## Computed band gaps, crystals that contain iodine

GPAW was used with r2SCAN to calculate the band gaps of the 12 crystals that contain iodine tabulated below. Unlike the other columns, the mean atomic mass comes straight from the composition and involves no calculation of the crystal.

| crystal | structure | mean atomic mass (u) | band gap (eV) |
|---|---|---|---|
| MgCuPI | Pmm2 | 61.4 | 0.000 |
| LaI | NiAs type | 132.9 | 0.000 |
| MgZnIN | R3m | 57.6 | 0.000 |
| Tl2SnI6 | Fm-3m | 143.2 | 0.149 |
| RbGeIBr2 | P4/mmm | 89.0 | 0.352 |
| NaAsIN | R3m | 59.7 | 0.461 |
| Cd2As3I | C2/c | 96.1 | 1.091 |
| Cs2AgBiI2Br4 | I4/mmm | 115.6 | 1.303 |
| RbPbI2Br | Pmmm | 125.3 | 2.561 |
| Cs2KSbI6 | Fm-3m | 118.8 | 2.618 |
| CsLiI2 | P-3m1 | 98.4 | 4.018 |
| Li8ICl7 | Fm-3m | 26.9 | 5.748 |

Within this table, band gap and mean atomic mass show no clear relationship.

Please bear in mind that some of these crystals exist only on paper, and calculations like these do not show which can be made.